## Log entry: lattice parameter a and minimum direct gap of crystals of space group P3m1 that contain sulfur

The numbers in this table are calculated, not measured: lattice parameter a and minimum direct gap for 7 crystals of space group P3m1 that contain sulfur, from PW91 runs in GPAW.

| crystal | a (Å) | minimum direct gap (eV) |
|---|---|---|
| ZnSn2SeS2 | 3.8734 | 1.70 |
| Mg3HgSeS3 | 4.1297 | 0.84 |
| ZnCd3S4 | 4.0905 | 1.15 |
| Cd2SeS | 4.2753 | 0.65 |
| Mg4TeSeS2 | 4.2286 | 1.43 |
| ZnCd2SeS2 | 4.1175 | 0.59 |
| Zn4TeSeS2 | 4.0198 | 0.24 |

Cd2SeS comes out with the largest lattice parameter a, 4.2753 Å. The smallest lattice parameter a belongs to ZnSn2SeS2, at 3.8734 Å. Knowing the lattice parameter a here doesn't tell you much about the minimum direct gap. If we group the 4 crystals that contain zinc on their own, their lattice parameter a averages 4.0253 Å. The others average 4.2112 Å.